### Calculated formation energy and density of states near the Fermi level of crystals that contain ruthenium

Calculated values of formation energy and density of states near the Fermi level for 12 crystals that contain ruthenium follow. Method: PBEsol. Program: CP2K.

```
crystal,structure,formation energy (eV/atom),DOS within 0.2 eV of the Fermi level (states/eV per atom)
ZrRuPb2O6,R3m,-1.80,0.29
Al3NiRu2,P4/mmm,-0.64,0.60
Al5Ni3CuRu,P4mm,-0.58,0.33
NbRuN2,I4_1/amd,-0.33,0.62
TaNb3Ru4,Cmmm,-0.27,0.83
Al4CuRu,P4/mmm,-0.23,0.46
MnNiRuGe,F-43m,-0.18,0.68
RuRe2B2,P4/mbm,-0.15,0.62
RhRu,P-3m1,-0.01,0.99
CoNi2Ru3Si3,I-4m2,0.03,1.05
PtRu3,Cu3Au type,0.04,0.99
LiCrRu2,Heusler,0.14,0.79
```

Where the density of states near the Fermi level is higher, the formation energy is usually higher too. TaNb3Ru4 has a higher density of states near the Fermi level than RuRe2B2 (0.83 states/eV per atom against 0.62 states/eV per atom). Its formation energy is nevertheless lower: −0.27 eV/atom against −0.15 eV/atom. The same holds for RhRu against LiCrRu2: density of states near the Fermi level 0.99 states/eV per atom against 0.79 states/eV per atom, hence higher for RhRu, while the formation energy of RhRu (−0.01 eV/atom) is lower than the 0.14 eV/atom of LiCrRu2. Of the listed crystals, 3 contain aluminium. Their mean density of states near the Fermi level is 0.46 states/eV per atom, against 0.76 states/eV per atom for the remainder.

Not all crystals here are known to be makeable. Some exist only as calculated structures.